**Volume per atom and maximum atomic spin moment in a set of crystals that contain manganese**

This table reports calculated volume per atom and maximum atomic spin moment for 11 crystals that contain manganese. The calculations were made with r2SCAN in VASP.

| crystal | structure | volume per atom (Å³) | max. spin moment of an atom (μB) |
|---|---|---|---|
| MnHO2 | Pnma | 8.751 | 3.780 |
| MnNF | Pmn2_1 | 9.972 | 2.538 |
| Mn2Ni5Pt | P4/mmm | 11.898 | 3.716 |
| Mn2CoPt | P4/mmm | 13.335 | 3.653 |
| Mn3PtO | P-4m2 | 13.462 | 4.102 |
| MnNi2Sn | Heusler | 13.642 | 3.888 |
| MnIr | P4/mmm | 13.767 | 3.408 |
| MnS | rock salt | 17.800 | 4.503 |
| MnS | wurtzite | 22.508 | 4.476 |
| MnPbTeS | R3m | 25.456 | 4.432 |
| Cs2MnTe2 | Ibam | 44.846 | 4.391 |

At 44.846 Å³, the volume per atom of Cs2MnTe2 is the largest in the set. The smallest volume per atom belongs to MnHO2, with 8.751 Å³. The table shows a general trend of larger volumes per atom in crystals with larger maximum atomic spin moments. The tendency does not hold for MnHO2 and MnIr. The maximum atomic spin moment is 3.780 μB for MnHO2 and 3.408 μB for MnIr, so it is larger for MnHO2, whereas the volume per atom of MnHO2 (8.751 Å³) is smaller than that of MnIr (13.767 Å³).